# Maximum shift of a host atom, outward shift of the neighbours, maximum gap near the Fermi level and defect formation energy for a set of point defects in crystals that contain nitrogen

Here we collect calculated values of the maximum shift of a host atom, outward shift of the neighbours, maximum gap near the Fermi level and defect formation energy for 8 point defects in crystals that contain nitrogen. Every value comes from HSE06 calculations run in the unnamed code.

```
crystal,crystal structure,defect,max. shift of a host atom (Å),mean outward shift of neighbours (Å),max. gap near the Fermi level (eV),defect formation energy (eV)
SiGe4SnN8,I-4,"Ge vacancy, cell of 27 atoms",0.231,0.084,1.466,8.3
LiH3C3N3ClO3,R3m,"O vacancy, cell of 27 atoms",0.179,-0.178,4.916,4.3
Y2CN2O2,P6_3/mmc,"C vacancy, cell of 41 atoms",0.586,-0.586,2.782,3.6
HC2N3,Cmc2_1,"H vacancy, cell of 47 atoms",0.145,0.078,3.610,2.4
BaCuN,C2/c,"N vacancy (site 2 of 2), cell of 35 atoms",0.146,-0.033,0.584,1.8
PdN2O6,–,"O vacancy (site 1 of 3), sheet, cell of 35 atoms",0.133,0.024,3.677,0.7
SrN6,Fddd,"N vacancy (2-fold site), cell of 55 atoms",0.595,-0.587,3.642,0.5
ZnN6,C2,"N vacancy (site 8 of 8), cell of 41 atoms",1.203,-0.432,2.450,0.3
```

As a general trend, a crystal with a larger maximum shift of a host atom tends to have a smaller outward shift of the neighbours. Compare the Ge vacancy in SiGe4SnN8 with the N vacancy in BaCuN. The maximum shift of a host atom is 0.231 Å for the Ge vacancy in SiGe4SnN8 and 0.146 Å for the N vacancy in BaCuN, so the Ge vacancy in SiGe4SnN8 has the larger maximum shift of a host atom, but its outward shift of the neighbours is larger: 0.084 Å against -0.033 Å. The maximum shift of a host atom ranges from 0.133 Å for the O vacancy in PdN2O6 up to 1.203 Å for the N vacancy in ZnN6. For the defects, which are neutral, the energies are quoted relative to exchanging atoms with the pure elements.